Calculated density, volume per atom and density of states near the Fermi level for crystals of space group I4/mmm that contain iridium

What follows is a table of 13 crystals of space group I4/mmm that contain iridium. The density, volume per atom and density of states near the Fermi level in it were calculated at the r2SCAN level with the unnamed plane-wave code.

| crystal | density (g/cm³) | volume per atom (Å³) | DOS within 0.2 eV of the Fermi level (states/eV per atom) |
|---|---|---|---|
| NbAl5Ir2 | 8.53 | 14.9 | 0.105 |
| NiIr2Si6 | 7.78 | 14.5 | 0.249 |
| YIr2Si2 | 10.73 | 16.4 | 0.309 |
| LaIr2Si2 | 10.90 | 17.7 | 0.327 |
| Ir2Si2Ge | 10.66 | 16.0 | 0.351 |
| Ba2IrO4 | 8.21 | 15.3 | 0.496 |
| VIr3 | 18.81 | 13.9 | 0.680 |
| TiIr3 | 18.07 | 14.4 | 0.688 |
| Ta2CuIr | 16.77 | 15.3 | 0.719 |
| Cu2Ir | 14.09 | 12.5 | 0.830 |
| V7Ir | 8.63 | 13.2 | 0.882 |
| Ir | 21.77 | 14.7 | 1.079 |
| PtRhIr2 | 19.77 | 14.3 | 1.244 |

There is a general tendency for the density of states near the Fermi level to be higher when the density is higher, but it is a tendency, not a strict rule. VIr3 and V7Ir go against the trend. The density is higher for VIr3 (18.81 g/cm³ versus 8.63 g/cm³), but the density of states near the Fermi level of VIr3 (0.680 states/eV per atom) is lower than that of V7Ir (0.882 states/eV per atom). With a density of 8.53 g/cm³ for NbAl5Ir2 and 8.63 g/cm³ for V7Ir, the two are close in that respect, yet the density of states near the Fermi level is quite different (0.105 states/eV per atom versus 0.882 states/eV per atom). In this set, PtRhIr2 has the highest density of states near the Fermi level, 1.244 states/eV per atom, and NbAl5Ir2 the lowest, 0.105 states/eV per atom. Averaged over the 4 crystals that contain silicon, the density of states near the Fermi level comes to 0.309 states/eV per atom, compared with 0.747 states/eV per atom for the remaining ones.